The table lists the surface energy and mean nearest-neighbour distance of 8 films that contain phosphorus, calculated with PET-OMAD-S in UPET 0.3.1.

```
crystal	crystal structure	film	surface energy (J/m²)	mean nearest-neighbour distance (Å)
Nb2AsP(100)	Imm2	8.5 Å	2.51	2.4882
MoP(11-20)	WC type	4.9 Å	2.49	2.3859
TaNbP2(110)	Pmm2	3.5 Å	2.42	2.4436
MoP2(100)	C2/m	7.4 Å	1.72	2.4020
AlBP2(100)	C2/m	5.9 Å	0.71	2.0020
In3P2N(11-20)	P3m1	5.9 Å	0.66	2.3186
AlGa2In2P5(11-20)	R3m	4.0 Å	0.65	2.3520
GaInP2(11-20)	P3m1	8.1 Å	0.64	2.3796
```

The surface energy was highest for Nb2AsP(100) (2.51 J/m²) and lowest for GaInP2(11-20) (0.64 J/m²). A tendency was seen for the mean nearest-neighbour distance to be larger in crystals with a higher surface energy. For AlBP2(100) and GaInP2(11-20), the relation was reversed: AlBP2(100) had the higher surface energy (0.71 J/m², compared with 0.64 J/m²), yet its mean nearest-neighbour distance (2.0020 Å) was smaller than that of GaInP2(11-20) (2.3796 Å). Averaged over the 3 crystals that contain indium, the surface energy was 0.65 J/m², whereas the average over the rest was 1.97 J/m².